The table lists the elastic constant C33 and Young's modulus of 18 crystals that contain antimony. All values were calculated with PET-MAD-S 1.6 in UPET.

```
crystal        structure  C33 (GPa)  Young's modulus (GPa)
LiIn3Sb2Te2        P-4m2       39.9                   40.7
Na3Li3Sb2           P3m1       55.9                   27.4
Ba4BiSb             I4mm       61.8                   40.9
BaCd2Sb2           P-3m1       63.6                   50.4
SrCaCd4Sb4         P-3m1       67.0                   53.8
CaCd2SbP            P3m1       82.0                   68.4
Al4Bi2SbP          I-42m       82.0                   76.5
Al5Sb3As2          I-4m2       86.8                   83.2
InAlSb2              R3m       87.6                   58.1
AlIn2SbP2          I-4m2       87.9                   74.5
AlIn2SbP2          P-3m1       90.9                   68.0
AlGaIn4Sb2As4       P3m1      100.3                   66.2
GaInSbAs             R3m      102.4                   70.9
AlIn2Sb2P           P3m1      104.5                   60.8
Al4In4Sb3AsP4        R3m      112.1                   74.2
Al3B2Sb3As2          R3m      170.0                  101.0
Zr2Rh2BiSb           R3m      203.4                  141.3
Ti3W3Sb2             R32      270.5                  233.4
```

The Young's modulus tends to follow the elastic constant C33. It is mostly higher where the elastic constant C33 is higher. Check AlIn2Sb2P and Al4Bi2SbP for yourself. AlIn2Sb2P has the higher elastic constant C33 (104.5 GPa, against 82.0 GPa for Al4Bi2SbP), yet its Young's modulus (60.8 GPa) is lower than that of Al4Bi2SbP (76.5 GPa).